The table below lists formation energy and mean nearest-neighbour distance for 6 crystals that contain silicon, all calculated with PBEsol in GPAW 26.7.0.

```
crystal     structure  formation energy (eV/atom)  mean nearest-neighbour distance (Å)
NiPd4PtSi3         Pm                       −0.66                                 2.42
TiWSi           P-62m                       −0.52                                 2.54
ZrTaSiGe         Pmm2                       −0.42                                 2.65
Co3IrSi3Ge         R3                       −0.57                                 2.35
Si2Sn          P6/mmm                        0.35                                 2.64
HfSiO4           Fmmm                       −2.92                                 1.73
```

Of all crystals in the table, ZrTaSiGe has the largest mean nearest-neighbour distance (2.65 Å) and HfSiO4 the smallest mean nearest-neighbour distance (1.73 Å). There is a general tendency for a larger mean nearest-neighbour distance to come with a higher formation energy. Not every pair follows it. For NiPd4PtSi3 the mean nearest-neighbour distance is 2.42 Å and for Co3IrSi3Ge it is 2.35 Å, but the formation energy of NiPd4PtSi3 (−0.66 eV/atom) is lower than that of Co3IrSi3Ge (−0.57 eV/atom).